## Films that contain barium: surface energy and band gap

Listed here are 8 films that contain barium, each with its surface energy and band gap as calculated in Quantum ESPRESSO at the PBE level.

```
crystal,crystal structure,film,surface energy (J/m²),band gap (eV)
BaSrBi(010),Imm2,10.6 Å,0.4,0.000
BaPtSb(11-20),P-6m2,4.6 Å,0.5,0.000
BaPb(010),Cmcm,19.4 Å,0.2,0.000
BaZrO2(11-20),R3m,7.5 Å,0.1,0.000
Ba3Al3SiGe2(10-10),R32,4.4 Å,0.7,0.000
Ba3Al2Si2(010),Immm,7.7 Å,0.7,0.000
Ba2ScTaS6(11-20),R-3,14.1 Å,0.4,1.001
BaWO4(001),I4_1/a,9.7 Å,0.3,4.533
```

In this table the band gap and the surface energy show no clear relation to each other.